Computed lattice parameter c and volume per atom for crystals of the NiAs type that contain tin

I've put the lattice parameter c and volume per atom of 8 crystals of the NiAs type that contain tin into the table below. The figures come from LDA calculations run in VASP.

| crystal | c (Å) | volume per atom (Å³) |
|---|---|---|
| NiSn | 4.9847 | 16.337 |
| CuSn | 4.9356 | 17.758 |
| RhSn | 5.6612 | 18.369 |
| PdSn | 5.4626 | 19.282 |
| SiSn | 6.9682 | 21.763 |
| AuSn | 5.5003 | 22.028 |
| AlSn | 5.4754 | 22.965 |
| GeSn | 6.9948 | 22.989 |

Broadly, the larger the lattice parameter c, the larger the volume per atom, though the rule is not strict. RhSn has a larger lattice parameter c than AlSn (5.6612 Å against 5.4754 Å), but its volume per atom, 18.369 Å³, is smaller than that of AlSn, 22.965 Å³. The volume per atom is largest for GeSn, at 22.989 Å³, and smallest for NiSn, at 16.337 Å³.